Crystals of space group P4mm that contain rhodium: basal-plane Drude plasma energy, elastic constant C44, lattice parameter a and elastic constant C13

I calculated the basal-plane Drude plasma energy, elastic constant C44, lattice parameter a and elastic constant C13 of 14 crystals of space group P4mm that contain rhodium with PBEsol, running the unnamed code, and set out the values in the table below.

| crystal | basal-plane Drude plasma energy (eV) | C44 (GPa) | a (Å) | C13 (GPa) |
|---|---|---|---|---|
| TiTaAlRh | 3.81 | 113.53 | 2.841 | 119.6 |
| Al3NiRhRu | 4.61 | 116.79 | 2.972 | 128.9 |
| Ti2CuRh | 3.68 | 94.53 | 3.112 | 137.1 |
| TiAlCuRh | 4.35 | 102.14 | 2.911 | 147.9 |
| NbAlCuRh | 5.47 | 130.85 | 2.872 | 148.1 |
| TiAlCoRh | 3.72 | 89.29 | 3.002 | 152.5 |
| TaAlCoRh | 5.21 | 128.85 | 2.830 | 173.3 |
| Al3NiRhIr | 4.93 | 128.34 | 2.956 | 183.4 |
| TaAlRhRu | 4.90 | 112.46 | 2.988 | 198.4 |
| NbGaRhRu | 4.97 | 102.33 | 3.001 | 208.8 |
| AlRhRuMo | 6.16 | 164.85 | 2.842 | 211.7 |
| AlRhRuW | 6.18 | 169.48 | 2.848 | 214.7 |
| PtRhMo2 | 6.52 | 104.66 | 2.716 | 219.0 |
| PtRhIr2 | 8.24 | 194.54 | 2.712 | 234.8 |

I find that elastic constant C13 and basal-plane Drude plasma energy tend to rise together: where the elastic constant C13 is higher, the basal-plane Drude plasma energy is usually higher as well. I note an exception in TaAlRhRu and NbAlCuRh. Although TaAlRhRu has a higher elastic constant C13 (198.4 GPa) than NbAlCuRh (148.1 GPa), its basal-plane Drude plasma energy of 4.90 eV is lower than the 5.47 eV found for NbAlCuRh.